Computed band gaps in crystals of space group P4/nmm that contain oxygen

Calculations with PBEsol, performed in FLEUR MaX-R8.1, provide the band gaps of the 15 crystals of space group P4/nmm that contain oxygen gathered in the following table. All calculations start from crystal structures that were first relaxed with PBE. The column for mean atomic mass is derived from the chemical formula rather than from the calculations.

<table>
<tr><th>crystal</th><th>mean atomic mass (u)</th><th>band gap (eV)</th></tr>
<tr><td>Bi4TeSO4</td><td>106</td><td>0.000</td></tr>
<tr><td>LaMnSbO</td><td>83</td><td>0.000</td></tr>
<tr><td>LaCuSbO</td><td>85</td><td>0.000</td></tr>
<tr><td>CuBiTeO</td><td>104</td><td>0.000</td></tr>
<tr><td>LaCrSbO</td><td>82</td><td>0.000</td></tr>
<tr><td>LaZnSbO</td><td>86</td><td>0.000</td></tr>
<tr><td>CuBiSeO</td><td>92</td><td>0.200</td></tr>
<tr><td>WO3</td><td>58</td><td>0.539</td></tr>
<tr><td>LaCuTeO</td><td>87</td><td>1.166</td></tr>
<tr><td>LaCuSeO</td><td>74</td><td>1.403</td></tr>
<tr><td>LaCuSO</td><td>63</td><td>1.601</td></tr>
<tr><td>LaClO</td><td>63</td><td>3.984</td></tr>
<tr><td>ScClO</td><td>32</td><td>4.039</td></tr>
<tr><td>LuClO</td><td>75</td><td>4.322</td></tr>
<tr><td>YClO</td><td>47</td><td>4.992</td></tr>
</table>

The series LaCuSO 1.601 eV, LaCuSeO 1.403 eV, LaCuTeO 1.166 eV shows the band gap falling at every step as one element descends its group. A higher mean atomic mass generally goes along with a smaller band gap in this set. Among the departures from this tendency is LaCuTeO. Its mean atomic mass of 87 u exceeds the 82 u of LaCrSbO, whereas its band gap (1.166 eV) is larger than the 0.000 eV found for LaCrSbO. A similar mean atomic mass does not guarantee a similar band gap. For LaCuSeO and LuClO, the mean atomic masses are 74 u and 75 u, while the band gaps are 1.403 eV and 4.322 eV. For the 4 entries that contain chlorine, the mean band gap comes to 4.334 eV. The other entries average 0.446 eV.